**Results for crystals of space group Pm: formation energy, mean nearest-neighbour distance and density of states near the Fermi level**

Using the unnamed code at the PBE level, the formation energy, mean nearest-neighbour distance and density of states near the Fermi level were computed for 10 crystals of space group Pm, and the table below reports them. While the other values are calculated, the mean atomic mass is simply obtained from the chemical formula.

```
crystal,mean atomic mass (u),formation energy (eV/atom),mean nearest-neighbour distance (Å),DOS within 0.2 eV of the Fermi level (states/eV per atom)
TiNb3Ru5W,101.58,-0.2704,2.6316,0.66
PtIr3SiGe3,127.21,-0.4503,2.4664,0.33
Co3PdSi2Ge2,60.58,-0.3769,2.3297,0.42
TiNb3Ru5Mo,92.79,-0.2525,2.6297,0.69
PtIr3Si3Ge,116.08,-0.6204,2.4261,0.25
TiPt3Si4,93.18,-0.6103,2.4637,0.57
Ni3PtSiGe3,77.14,-0.3832,2.3719,0.31
Pt3IrSi3Ge,116.79,-0.6334,2.4322,0.26
Zr2Nb2Si3Ge,65.64,-0.6888,2.5802,0.49
TaCo3Ru3Mo,94.61,-0.1185,2.5880,0.92
```

Comparing the columns shows that a higher density of states near the Fermi level mostly accompanies a higher formation energy, even if the pattern has exceptions. Not every pair fits the tendency. The formation energy of Ni3PtSiGe3 (-0.3832 eV/atom) is higher than that of Zr2Nb2Si3Ge (-0.6888 eV/atom), but the density of states near the Fermi level of Ni3PtSiGe3, 0.31 states/eV per atom, is lower than the 0.49 states/eV per atom found for Zr2Nb2Si3Ge. The tendency is broken by Co3PdSi2Ge2 and TiPt3Si4 as well, since Co3PdSi2Ge2 has the higher formation energy (-0.3769 eV/atom against -0.6103 eV/atom) while its density of states near the Fermi level, 0.42 states/eV per atom, is lower than the 0.57 states/eV per atom of TiPt3Si4. Among all entries, TaCo3Ru3Mo shows the highest formation energy and Zr2Nb2Si3Ge the lowest formation energy, with values of -0.1185 eV/atom and -0.6888 eV/atom respectively. The crystals PtIr3Si3Ge and TiPt3Si4 have nearly the same formation energy (-0.6204 eV/atom and -0.6103 eV/atom) but clearly different values of density of states near the Fermi level, 0.25 states/eV per atom and 0.57 states/eV per atom respectively.